### Mean nearest-neighbour distance and surface energy of films that contain cobalt: calculated values

The mean nearest-neighbour distance and surface energy of 6 films that contain cobalt are given below. These values come from calculations with MACE-MPA-0 in MACE 0.3.16.

```
crystal	crystal structure	film	mean nearest-neighbour distance (Å)	surface energy (J/m²)
V3Co2RuSi3(100)	Imm2	3.9 Å	2.2367	1.535
Al4Co3(001)	C2/m	9.0 Å	2.3745	1.563
CoGe(100)	C2/m	5.8 Å	2.3697	1.692
FeCo2Ge(110)	Heusler	4.0 Å	2.4234	1.695
TiCo(110)	CsCl type	12.5 Å	2.4983	1.821
CoNi3Pd2(010)	Amm2	5.6 Å	2.4586	1.859
```

Look at the column for the mean nearest-neighbour distance. Its largest entry, 2.4983 Å, is that of TiCo(110). Its smallest entry, 2.2367 Å, is that of V3Co2RuSi3(100). Next we compare the surface energy with the mean nearest-neighbour distance. Crystals with a higher surface energy mostly have a larger mean nearest-neighbour distance as well. An exception to the trend: CoGe(100) has a higher surface energy than Al4Co3(001) (1.692 J/m² against 1.563 J/m²), but a smaller mean nearest-neighbour distance (2.3697 Å against 2.3745 Å).